# Calculated band gap and volume per atom for crystals that contain zirconium

In the following table, 9 crystals that contain zirconium are compared by their band gap and volume per atom. These values come from calculations with r2SCAN in the unnamed plane-wave code.

```
crystal    structure  band gap (eV)  volume per atom (Å³)
CsRbZrCl6      F-43m          4.058                30.979
ZrHf2O6        P-3m1          4.052                10.852
ZrNbV4            Cm          0.000                15.742
ZrP2          P6/mmm          0.000                16.383
Zr3WN4         Pm-3m          0.000                11.521
ZrHfAl4        F-43m          0.000                17.344
Zr2SiSnO8        P-1          3.258                11.251
Ba2ZrSnO6     P4/mmm          3.014                14.491
ZrMoH2O6         R-3          1.842                 9.087
```

No clear tendency links the band gap to the volume per atom in these results.